The 9 crystals of space group Cmm2 that contain carbon in the table below were treated with PBE in VASP, and their calculated lattice parameter c and density of states near the Fermi level are listed.

| crystal | c (Å) | DOS within 0.2 eV of the Fermi level (states/eV per atom) |
|---|---|---|
| Zr3HfGe2C2 | 6.59 | 0.8 |
| Zr3NbGe2C2 | 6.45 | 0.6 |
| Zr3TaGe2C2 | 6.42 | 0.5 |
| Zr3Ge2PbC2 | 6.07 | 0.6 |
| Hf3Ge2PbC2 | 6.00 | 0.6 |
| Mo3Ge2PbC2 | 5.78 | 0.7 |
| ZrSi3Ge2C2 | 5.68 | 0.2 |
| Si3Ge2SnC2 | 5.36 | 0.2 |
| Si5GeC2 | 5.07 | 0.1 |

Broadly speaking, the lattice parameter c follows the density of states near the Fermi level: where one is higher, the other is usually larger. Mo3Ge2PbC2 and Zr3TaGe2C2 depart from this pattern: with 0.7 states/eV per atom against 0.5 states/eV per atom, Mo3Ge2PbC2 has the higher density of states near the Fermi level, yet its lattice parameter c of 5.78 Å is smaller than the 6.42 Å found for Zr3TaGe2C2. Crystals that contain silicon, of which there are 3, show a mean lattice parameter c of 5.37 Å, against 6.22 Å for the rest of the table.